The work function and surface energy of 9 films that contain indium were computed with PBEsol in VASP. The table collects the results.

| crystal | crystal structure | film | work function (eV) | surface energy (J/m²) |
|---|---|---|---|---|
| GaIn2BiSb2(010) | Imm2 | 6.9 Å | 4.48 | 0.46 |
| InNiAg(11-20) | P3m1 | 4.4 Å | 4.46 | 1.04 |
| ZnIn2(101) | I4/mcm | 10.5 Å | 3.99 | 0.60 |
| InAu2Sn(100) | Pmn2_1 | 4.0 Å | 4.33 | 0.66 |
| ZnInNiBi(11-20) | P3m1 | 8.6 Å | 4.34 | 0.84 |
| InNiAuSn(11-20) | P3m1 | 4.1 Å | 4.33 | 1.05 |
| In2SbN(11-20) | R3m | 5.8 Å | 4.46 | 0.39 |
| Ga2InN3(10-10) | P-3m1 | 10.7 Å | 3.44 | 1.66 |
| Na3In(100) | I4/mmm | 9.7 Å | 2.80 | 0.33 |

The work function ranges from 2.80 eV for Na3In(100) to 4.48 eV for GaIn2BiSb2(010). In this set, the surface energy does not follow the work function in any clear way. GaIn2BiSb2(010) and InNiAg(11-20) have nearly the same work function, 4.48 eV and 4.46 eV. Their surface energies differ clearly, 0.46 J/m² against 1.04 J/m².